For 10 point defects in crystals that contain silicon, the change in volume per atom and distance to the site's neighbours listed in the table are results of calculations carried out with UPET at the PET-OMat-S level.

```
crystal       crystal structure                      defect  change in volume (%)  mean distance to neighbours (Å)
Si                      diamond                    6.25% Sb                 3.570                           2.5691
Si7Ge5                       Cm                    14.3% Al                 2.308                           2.4976
Si4Ge                      R-3m                    12.5% Ga                 2.086                           2.4610
Mn3Fe3Si2                 P-6m2                      25% Ga                 1.536                           2.5472
CoNi2Si6                 I4/mmm  Ga-doped, cell of 36 atoms                 0.589                           2.4060
Na2La2Si3O10             I4/mmm                        5% F                −0.024                           1.7988
SiC                 zinc blende   N-doped, cell of 32 atoms                −0.906                           1.9122
Si15Ge                     P3m1   B-doped, cell of 48 atoms                −1.653                           2.0859
Si2N2O                   Cmc2_1   B-doped, cell of 30 atoms                −2.957                           1.5684
Si5Sn                      P3m1   B-doped, cell of 24 atoms                −3.768                           2.1259
```

At one end of the range of distances to the site's neighbours stands Si with 6.25% Sb with 2.5691 Å, at the other B-doped Si2N2O with 1.5684 Å. In most of these crystals a larger distance to the site's neighbours is matched by a larger change in volume per atom, although this holds as a tendency rather than a rule. One departure from the trend concerns B-doped Si5Sn and Na2La2Si3O10 with 5% F. Although the distance to the site's neighbours of B-doped Si5Sn is larger, at 2.1259 Å compared with 1.7988 Å, its change in volume per atom is smaller, −3.768 % against −0.024 %.